The following table contains the effective electron mass and density of 7 crystals of four elements. None of the values are measured. They were obtained from calculations with LDA in CP2K.

```
crystal,electron mass (mₑ),density (g/cm³)
ScSbTe2Se (R3m),0.68,6.071
YAl2GaN4 (P-42m),0.25,4.607
MgZn2CdO4 (C2),0.18,5.248
Zn3CdSeS3 (P3m1),0.13,4.824
GaIn3Se2S2 (P3m1),0.09,5.162
Zn2HgSeS2 (P3m1),0.07,6.063
Al3Ga2In3As8 (Pm),0.04,5.006
```

For the crystals listed, the effective electron mass and the density appear to vary independently of each other.

LDA usually gives volumes slightly smaller than measured ones, and so densities that are slightly too high.